Calculated density and volume per atom for crystals that contain tellurium

We calculated the density and volume per atom of 16 crystals that contain tellurium with revPBE+D3(BJ), using CP2K, and list them in the table. The mean atomic mass needs no calculation of the crystal, since it follows from the formula alone.

| crystal | density (g/cm³) | mean atomic mass (u) | volume per atom (Å³) |
|---|---|---|---|
| LiGaTe2 (R3m) | 4.93 | 83 | 27.96 |
| SrTe (rock salt) | 5.02 | 108 | 35.62 |
| MgZnCd2Te4 (I-4) | 5.32 | 103 | 32.20 |
| GaTe (P6_3/mmc) | 5.52 | 99 | 29.66 |
| ZnTe (wurtzite) | 5.74 | 96 | 27.90 |
| Cd4Te3Se (P-43m) | 5.80 | 114 | 32.64 |
| TeSe (C2) | 6.32 | 103 | 27.15 |
| Cd2HgTe2Se (I-4m2) | 6.49 | 127 | 32.37 |
| Ba2Ag2TeC (P-6m2) | 6.51 | 105 | 26.78 |
| BiSb3Te3Se2S (Cm) | 6.72 | 115 | 28.34 |
| Sb8Te9 (R-3m) | 6.74 | 125 | 30.77 |
| Cd2TeSe (R-3m) | 7.31 | 108 | 24.50 |
| BiSbTe3 (R3m) | 7.43 | 143 | 31.90 |
| BiSbTe3 (R-3m) | 7.43 | 143 | 31.90 |
| AgTe3 (Im-3m) | 7.46 | 123 | 27.29 |
| Hg5TeSe4 (I-4m2) | 7.91 | 145 | 30.36 |

At 7.91 g/cm³, the density of Hg5TeSe4 is the highest in the table. At the other end stands LiGaTe2, whose density of 4.93 g/cm³ is the lowest. Crystals with a higher density tend to have a higher mean atomic mass as well. One exception is Cd2TeSe, which has a higher density than Cd2HgTe2Se (7.31 g/cm³ against 6.49 g/cm³) but a lower mean atomic mass (108 u against 127 u). Comparing Cd2HgTe2Se with Cd2TeSe, the heavier atoms of Cd2HgTe2Se would by themselves raise its density, but they occupy more room, 32.37 Å³ per atom against 24.50 Å³. As density is the mean atomic mass over the volume per atom, this difference in volume is what makes Cd2HgTe2Se the less dense of the two. The same departure appears when ZnTe is set against SrTe, since ZnTe has the higher density of the two (5.74 g/cm³ versus 5.02 g/cm³) while its mean atomic mass is lower, at 96 u as opposed to 108 u. The lower density of SrTe compared with ZnTe comes entirely from the space its atoms occupy. Its atoms are heavier on average, but its volume per atom of 35.62 Å³, against 27.90 Å³ for ZnTe, more than offsets this, as density is mass per atom divided by volume per atom. Averaged over the 3 crystals that contain bismuth, the density comes to 7.19 g/cm³. For the remaining crystals the mean is 6.24 g/cm³.